## Band gap and linear thermal expansion coefficient at 300 K of crystals of space group P4/nmm that contain arsenic

The table lists the band gap and linear thermal expansion coefficient at 300 K of 10 crystals of space group P4/nmm that contain arsenic. All values were calculated with PBEsol in VASP.

| crystal | band gap (eV) | linear thermal expansion at 300 K (×10⁻⁶/K) |
|---|---|---|
| NaMgAs | 1.008 | 23.25 |
| CaZnAsF | 1.073 | 17.34 |
| TaSiAs | 0.000 | 7.04 |
| BaZnAsF | 0.212 | 16.36 |
| SrZnAsF | 0.675 | 16.63 |
| MoSiAs | 0.000 | 10.00 |
| NaFeAs | 0.000 | 15.46 |
| NaZnAs | 0.428 | 22.19 |
| LiBeAs | 0.926 | 18.94 |
| Cu2As | 0.000 | 18.04 |

The linear thermal expansion coefficient at 300 K ranges from 7.04 ×10⁻⁶/K for TaSiAs to 23.25 ×10⁻⁶/K for NaMgAs. Where the band gap is larger, the linear thermal expansion coefficient at 300 K is usually larger as well. CaZnAsF runs against this tendency when compared with NaZnAs. Its band gap is larger, with 1.073 eV as opposed to 0.428 eV. Its linear thermal expansion coefficient at 300 K, however, is smaller, with 17.34 ×10⁻⁶/K as opposed to 22.19 ×10⁻⁶/K. Another exception involves BaZnAsF and Cu2As. Here BaZnAsF has a larger band gap, 0.212 eV versus 0.000 eV. Its linear thermal expansion coefficient at 300 K of 16.36 ×10⁻⁶/K is still smaller than the 18.04 ×10⁻⁶/K of Cu2As. PBEsol tends to underestimate band gaps relative to measurement.